Calculated band gaps for crystals of two elements

The table below lists the band gaps of 9 crystals of two elements, calculated with HSEsol in VASP 6.6.1. Structural relaxation was done separately with r2SCAN, and the relaxed structures were used as input. No calculation is needed for the mean atomic mass, which is fixed by the formula of each crystal.

| crystal | mean atomic mass (u) | band gap (eV) |
|---|---|---|
| IrBi3 (Im-3) | 204.79 | 0.000 |
| IrSb3 (Im-3) | 139.38 | 0.651 |
| PtSe (P4_2/mmc) | 137.03 | 0.866 |
| GeTe (R3m) | 100.11 | 0.746 |
| HfO2 (rutile) | 70.16 | 5.440 |
| SiGe (Pmm2) | 50.36 | 0.979 |
| K2S3 (Cmc2_1) | 34.88 | 2.351 |
| TiO2 (P3_221) | 26.62 | 4.928 |
| TiO2 (Pnma) | 26.62 | 4.669 |

In terms of band gap, HfO2 comes out on top with 5.440 eV, and IrBi3 at the bottom with 0.000 eV. A higher mean atomic mass mostly goes together with a smaller band gap in this table. An exception is found for HfO2 and K2S3: HfO2 has the higher mean atomic mass of the two (70.16 u against 34.88 u), yet its band gap is larger (5.440 eV against 2.351 eV). When only the 3 crystals that contain oxygen are considered, the mean band gap is 5.012 eV. The rest average 0.932 eV.